## Computed band gap, estimated Vickers hardness and transverse speed of sound for crystals that contain arsenic

We calculated the band gap, estimated Vickers hardness and transverse speed of sound of 12 crystals that contain arsenic with PBEsol, using Quantum ESPRESSO 7.5, and list them in the following table.

```
crystal            band gap (eV)  estimated Vickers hardness (GPa)  transverse speed of sound (km/s)
Ga4SbAs2P (R3m)              0.0                              5.65                             2.694
Al3SbAsP (P3m1)              0.4                              5.55                             3.218
AlGa2AsP2 (I-4m2)            1.3                              7.10                             3.435
Ga3SbAsP (Imm2)              0.3                              6.06                             2.800
In3SbAsP (Cm)                0.0                              3.89                             2.177
AlGa2InAsP3 (Pm)             0.9                              6.36                             3.158
AlIn4As5 (I-4m2)             0.0                              4.28                             2.316
AlB2As3 (I-4m2)              0.5                             11.41                             4.056
AlGa2SbAs2 (Imm2)            0.4                              5.56                             2.738
B4Sb3As (P-43m)              0.7                             14.18                             3.958
InB3As4 (P-43m)              0.0                              9.87                             3.457
In2BAsP2 (I-4m2)             0.0                              4.92                             2.547
```

Of all entries, B4Sb3As has the highest estimated Vickers hardness, at 14.18 GPa, and In3SbAsP the lowest estimated Vickers hardness, at 3.89 GPa. The transverse speed of sound is usually higher where the estimated Vickers hardness is higher. The trend does not hold for Ga4SbAs2P and Al3SbAsP, among others: Ga4SbAs2P has the higher estimated Vickers hardness of the two (5.65 GPa against 5.55 GPa) but a lower transverse speed of sound (2.694 km/s against 3.218 km/s). Grouping the crystals by whether they contain boron gives a mean estimated Vickers hardness of 10.09 GPa for the 4 that do and 5.56 GPa for the others. Band gaps from PBEsol are typically underestimated relative to measurement. Such calculations leave open whether all of these crystals can be made. Several are so far only on paper.